Calculated formation energy, minimum direct gap and effective electron mass of crystals of space group Pmmm

Below are 9 crystals of space group Pmmm with their formation energy, minimum direct gap and effective electron mass. The values come from PBE calculations in GPAW. Unlike the other columns, the mean atomic mass comes directly from the formula.

| crystal | formation energy (eV/atom) | mean atomic mass (u) | minimum direct gap (eV) | electron mass (mₑ) |
|---|---|---|---|---|
| Cs2Sn2Br3Cl3 | −1.413 | 85 | 0.61 | 0.131 |
| CaMgSO | −1.818 | 28 | 0.63 | 0.246 |
| CsKPdBr4 | −1.290 | 85 | 1.26 | 1.032 |
| CsSnI2Cl | −1.184 | 108 | 1.80 | 0.783 |
| CsCdIF2 | −1.905 | 82 | 2.25 | 0.366 |
| HfSn3F10 | −2.629 | 52 | 2.38 | 0.434 |
| Ba2Hf2SO5 | −2.912 | 74 | 2.39 | 0.430 |
| Zr3HfO8 | −3.385 | 48 | 3.35 | 0.847 |
| ZrPb3F10 | −2.753 | 64 | 3.42 | 0.466 |

The highest formation energy belongs to CsSnI2Cl (−1.184 eV/atom) and the lowest to Zr3HfO8 (−3.385 eV/atom). Where the formation energy is higher, the minimum direct gap is mostly smaller.

Compare CsSnI2Cl with Cs2Sn2Br3Cl3: the formation energy is −1.184 eV/atom and −1.413 eV/atom respectively, so CsSnI2Cl has the higher formation energy, yet its minimum direct gap is larger (1.80 eV against 0.61 eV). Splitting the table, the 4 crystals that contain caesium average −1.448 eV/atom in formation energy, while the others average −2.699 eV/atom.